The table below holds 6 crystals that contain scandium. Its columns give the band gaps. The values come from calculations with AM05 in Elk 10.4.9. Before these calculations, all structures had been relaxed with PBE. Unlike the other columns, the mean atomic mass is not computed. It is taken from the formula.

| crystal | structure | mean atomic mass (u) | band gap (eV) |
|---|---|---|---|
| Sc2InN3 | P-3m1 | 41.1 | 0.45 |
| Sc5In2N7 | C2/m | 39.5 | 0.62 |
| Sc2AlInN4 | Pmmm | 36.0 | 0.81 |
| ScN | rock salt | 29.5 | 0.00 |
| ScN | P6_3/mmc | 29.5 | 0.39 |
| ScB2 | P6/mmm | 22.2 | 0.00 |

Among the crystals that contain indium, 3 in all, the mean band gap is 0.63 eV. Among the remaining ones it is 0.13 eV. A larger band gap usually means a higher mean atomic mass in this table. The link is a tendency, not an exact one. One exception is Sc2AlInN4 against Sc2InN3. Sc2AlInN4 has the larger band gap (0.81 eV against 0.45 eV). Yet its mean atomic mass is lower: 36.0 u against 41.1 u.